### Density and mean nearest-neighbour distance of crystals of space group Cm that contain carbon

For 11 crystals of space group Cm that contain carbon, density and mean nearest-neighbour distance were computed using PET-OMAD-S in UPET, and the results are collected below. Mean atomic mass follows from the chemical formula alone and is given for comparison.

| crystal | density (g/cm³) | mean atomic mass (u) | mean nearest-neighbour distance (Å) |
|---|---|---|---|
| TaW3CN3 | 13.4 | 98 | 1.981 |
| Hf2CN | 13.5 | 96 | 2.261 |
| TaNb2W3C5 | 13.2 | 89 | 2.160 |
| NbW3CN3 | 11.9 | 87 | 1.979 |
| W5Mo2C7 | 13.8 | 85 | 2.184 |
| VW3CN3 | 12.5 | 82 | 1.968 |
| TaMoCN | 12.0 | 76 | 2.161 |
| SiSnC | 5.3 | 53 | 1.900 |
| Ti4Mo4C5 | 6.9 | 49 | 2.084 |
| SiGe6C5 | 5.4 | 44 | 1.909 |
| Si6GeC5 | 3.5 | 25 | 1.920 |

A larger mean nearest-neighbour distance tends to come with a higher density in this set. TaMoCN and TaW3CN3 go against this: TaMoCN has the larger mean nearest-neighbour distance (2.161 Å against 1.981 Å), yet its density is lower, 12.0 g/cm³ against 13.4 g/cm³.